The table below lists the electron affinity and surface energy of 14 films with (010) faces, calculated with PBE in CP2K 2026.2.

| crystal | crystal structure | film | electron affinity (eV) | surface energy (J/m²) |
|---|---|---|---|---|
| AlGaSe3(010) | Cc | 13.7 Å | 4.65 | 0.353 |
| LuTaO4(010) | Pc | 10.2 Å | 2.50 | 0.598 |
| Li2TaNbO6(010) | Amm2 | 10.0 Å | 4.76 | 0.222 |
| TaAlO4(010) | Pbcn | 11.4 Å | 3.63 | 1.184 |
| Li2PdO2(010) | Immm | 5.7 Å | 3.28 | 0.691 |
| SnSiO4(010) | Cmmm | 13.0 Å | 5.87 | 1.042 |
| AlGa2SbAs2(010) | Imm2 | 18.8 Å | 4.00 | 0.558 |
| Sc5InN6(010) | Cmmm | 6.8 Å | 2.99 | 1.175 |
| HfSnO4(010) | Cmmm | 13.8 Å | 5.91 | 1.158 |
| KYC4(010) | C2/m | 5.8 Å | 3.06 | 0.704 |
| YNbO4(010) | P2/c | 10.8 Å | 3.95 | 1.154 |
| YTaO4(010) | P2_1/c | 4.9 Å | 3.28 | 0.660 |
| ZrGeO4(010) | Cmmm | 13.5 Å | 6.33 | 0.909 |
| Y2ScNbO7(010) | Cm | 4.8 Å | 1.73 | 1.228 |

Y2ScNbO7(010) has the highest surface energy in the table, at 1.228 J/m², and Li2TaNbO6(010) the lowest, at 0.222 J/m². The surface energy does not follow the electron affinity in any clear way here. AlGa2SbAs2(010) and YNbO4(010) have nearly the same electron affinity (4.00 eV and 3.95 eV) but clearly different surface energies (0.558 J/m² and 1.154 J/m²).